# Work function, maximum atomic spin moment, surface energy and density of states near the Fermi level in films with (10-10) faces

For 15 films with (10-10) faces, work function, maximum atomic spin moment, surface energy and density of states near the Fermi level were calculated with PBE, using GPAW 26.7.0. The table gives the results.

```json
[
  {"crystal": "Al2Co(10-10)", "crystal structure": "P-3m1", "film": "7.1 Å", "work function (eV)": 4.130, "max. spin moment of an atom (μB)": 1.55, "surface energy (J/m²)": 1.180, "DOS within 0.2 eV of the Fermi level (states/eV per atom)": 0.752},
  {"crystal": "CrSe(10-10)", "crystal structure": "NiAs type", "film": "6.5 Å", "work function (eV)": 4.549, "max. spin moment of an atom (μB)": 3.44, "surface energy (J/m²)": 0.426, "DOS within 0.2 eV of the Fermi level (states/eV per atom)": 0.378},
  {"crystal": "NiPt(10-10)", "crystal structure": "R-3m", "film": "5.5 Å", "work function (eV)": 5.085, "max. spin moment of an atom (μB)": 0.96, "surface energy (J/m²)": 1.879, "DOS within 0.2 eV of the Fermi level (states/eV per atom)": 1.580},
  {"crystal": "TiAgGe(10-10)", "crystal structure": "P-62m", "film": "5.8 Å", "work function (eV)": 3.852, "max. spin moment of an atom (μB)": 0.26, "surface energy (J/m²)": 1.307, "DOS within 0.2 eV of the Fermi level (states/eV per atom)": 0.939},
  {"crystal": "MnBi(10-10)", "crystal structure": "NiAs type", "film": "7.5 Å", "work function (eV)": 4.355, "max. spin moment of an atom (μB)": 3.53, "surface energy (J/m²)": 0.631, "DOS within 0.2 eV of the Fermi level (states/eV per atom)": 0.498},
  {"crystal": "NbMnP2(10-10)", "crystal structure": "P-3m1", "film": "8.6 Å", "work function (eV)": 4.934, "max. spin moment of an atom (μB)": 2.94, "surface energy (J/m²)": 1.428, "DOS within 0.2 eV of the Fermi level (states/eV per atom)": 0.682},
  {"crystal": "FeNi(10-10)", "crystal structure": "R-3m", "film": "5.1 Å", "work function (eV)": 4.551, "max. spin moment of an atom (μB)": 2.88, "surface energy (J/m²)": 2.229, "DOS within 0.2 eV of the Fermi level (states/eV per atom)": 1.101},
  {"crystal": "CoCu(10-10)", "crystal structure": "NiAs type", "film": "4.3 Å", "work function (eV)": 4.783, "max. spin moment of an atom (μB)": 1.71, "surface energy (J/m²)": 1.727, "DOS within 0.2 eV of the Fermi level (states/eV per atom)": 0.938},
  {"crystal": "FeTe(10-10)", "crystal structure": "NiAs type", "film": "10.7 Å", "work function (eV)": 4.587, "max. spin moment of an atom (μB)": 2.23, "surface energy (J/m²)": 0.580, "DOS within 0.2 eV of the Fermi level (states/eV per atom)": 1.106},
  {"crystal": "CoAg(10-10)", "crystal structure": "R-3m", "film": "6.3 Å", "work function (eV)": 4.541, "max. spin moment of an atom (μB)": 1.86, "surface energy (J/m²)": 0.987, "DOS within 0.2 eV of the Fermi level (states/eV per atom)": 1.144},
  {"crystal": "NiCu(10-10)", "crystal structure": "R-3m", "film": "5.8 Å", "work function (eV)": 4.714, "max. spin moment of an atom (μB)": 0.64, "surface energy (J/m²)": 1.895, "DOS within 0.2 eV of the Fermi level (states/eV per atom)": 1.084},
  {"crystal": "FeBC(10-10)", "crystal structure": "P6_3mc", "film": "9.4 Å", "work function (eV)": 4.192, "max. spin moment of an atom (μB)": 2.65, "surface energy (J/m²)": 1.911, "DOS within 0.2 eV of the Fermi level (states/eV per atom)": 0.479},
  {"crystal": "MnZnTe2(10-10)", "crystal structure": "P-3m1", "film": "14.2 Å", "work function (eV)": 4.816, "max. spin moment of an atom (μB)": 4.08, "surface energy (J/m²)": 0.239, "DOS within 0.2 eV of the Fermi level (states/eV per atom)": 0.373},
  {"crystal": "CrGeTe2(10-10)", "crystal structure": "P-3m1", "film": "7.2 Å", "work function (eV)": 4.312, "max. spin moment of an atom (μB)": 3.34, "surface energy (J/m²)": 0.201, "DOS within 0.2 eV of the Fermi level (states/eV per atom)": 0.315},
  {"crystal": "ZnCo(10-10)", "crystal structure": "P6/mmm", "film": "11.3 Å", "work function (eV)": 4.534, "max. spin moment of an atom (μB)": 1.45, "surface energy (J/m²)": 1.305, "DOS within 0.2 eV of the Fermi level (states/eV per atom)": 0.810}
]
```

Sorting by density of states near the Fermi level brings out an inverse trend. A higher density of states near the Fermi level generally means a smaller maximum atomic spin moment. The tendency does not always hold. For FeNi(10-10), the density of states near the Fermi level is higher than for Al2Co(10-10) (1.101 states/eV per atom against 0.752 states/eV per atom), and still its maximum atomic spin moment is larger (2.88 μB against 1.55 μB). Likewise, FeTe(10-10) does not follow the rule when set against ZnCo(10-10). Its density of states near the Fermi level is higher (1.106 states/eV per atom against 0.810 states/eV per atom), but its maximum atomic spin moment is larger (2.23 μB against 1.45 μB). MnZnTe2(10-10) has the largest maximum atomic spin moment in the table, 4.08 μB. TiAgGe(10-10) has the smallest, 0.26 μB. Compare FeNi(10-10) (density of states near the Fermi level 1.101 states/eV per atom, maximum atomic spin moment 2.88 μB) with NiCu(10-10) (density of states near the Fermi level 1.084 states/eV per atom, maximum atomic spin moment 0.64 μB). Close in the first, clearly apart in the second. Averaged over the 3 crystals that contain manganese, the maximum atomic spin moment comes to 3.52 μB. Over the others it comes to 1.91 μB.